Here are 12 crystals of space group I-42m that contain oxygen with their lattice parameter c, density, minimum direct gap and mean nearest-neighbour distance. The values were calculated with r2SCAN+rVV10, using the unnamed code.

\begin{tabular}{lrrrr}
\hline
crystal & c (Å) & density (g/cm³) & minimum direct gap (eV) & mean nearest-neighbour distance (Å) \\
\hline
KPb2BiO6 & 8.59 & 8.66 & 1.3 & 2.2436 \\
KGe2BiO6 & 7.70 & 7.52 & 1.8 & 2.0234 \\
Zr2TiSnO8 & 10.40 & 6.04 & 2.7 & 1.9803 \\
SrSn2PbO6 & 8.23 & 7.88 & 2.8 & 2.1605 \\
SrCaSn2O6 & 8.17 & 6.00 & 2.9 & 2.1371 \\
KHf2BiO6 & 8.32 & 8.70 & 2.9 & 2.1772 \\
LaGa2BiO6 & 7.83 & 8.40 & 3.1 & 2.0618 \\
Be3CdO4 & 7.78 & 4.87 & 3.7 & 1.7318 \\
LaYGa2O6 & 7.75 & 6.85 & 4.1 & 2.0422 \\
ZnBe3O4 & 7.82 & 4.12 & 5.1 & 1.6898 \\
CaBe3O4 & 7.03 & 3.16 & 5.7 & 1.7322 \\
MgBe3O4 & 7.78 & 3.03 & 6.7 & 1.6915 \\
\hline
\end{tabular}

There is a tendency for a higher density to go with a larger mean nearest-neighbour distance. It is a tendency, not a strict rule. Compare KGe2BiO6 with SrCaSn2O6: the density is 7.52 g/cm³ for KGe2BiO6 and 6.00 g/cm³ for SrCaSn2O6, so KGe2BiO6 has the higher density. Even so, its mean nearest-neighbour distance of 2.0234 Å is smaller than the 2.1371 Å of SrCaSn2O6.